Computed density of states near the Fermi level and work function of films with (100) faces

Below are density of states near the Fermi level and work function of 15 films with (100) faces. They come from PBE calculations run in VASP.

| crystal | crystal structure | film | DOS within 0.2 eV of the Fermi level (states/eV per atom) | work function (eV) |
|---|---|---|---|---|
| MoAs(100) | Pnma | 9.1 Å | 0.81 | 4.73 |
| NbWO4(100) | I-4m2 | 4.0 Å | 0.45 | 3.98 |
| Zr2Ti3N5(100) | C2/m | 4.5 Å | 0.49 | 3.71 |
| SrNi2Ge2(100) | I4/mmm | 4.2 Å | 0.62 | 3.64 |
| Cu3Ag3Sb2(100) | – | 9 Å, Ag at the surface | 0.30 | 4.33 |
| CoCu(100) | C2/m | 4.1 Å | 0.97 | 4.78 |
| Ta3B2(100) | P4/mbm | 9.3 Å | 0.52 | 4.18 |
| LiNiP(100) | P4/nmm | 7.5 Å | 0.59 | 4.34 |
| Hf4CN(100) | Cmmm | 3.8 Å | 0.97 | 3.88 |
| BaSi(100) | – | 8 Å, Ba at the surface | 0.87 | 3.09 |
| InPd2Sb(100) | – | 8 Å, In at the surface | 0.45 | 4.41 |
| Na2Au3(100) | Immm | 9.5 Å | 0.19 | 3.86 |
| TiAgPd2(100) | Pmmn | 4.6 Å | 0.65 | 4.75 |
| TiSiGe(100) | Fdd2 | 6.2 Å | 0.77 | 4.01 |
| SnBi(100) | I-4m2 | 9.3 Å | 0.51 | 4.14 |

Knowing the density of states near the Fermi level of a crystal here says little about its work function.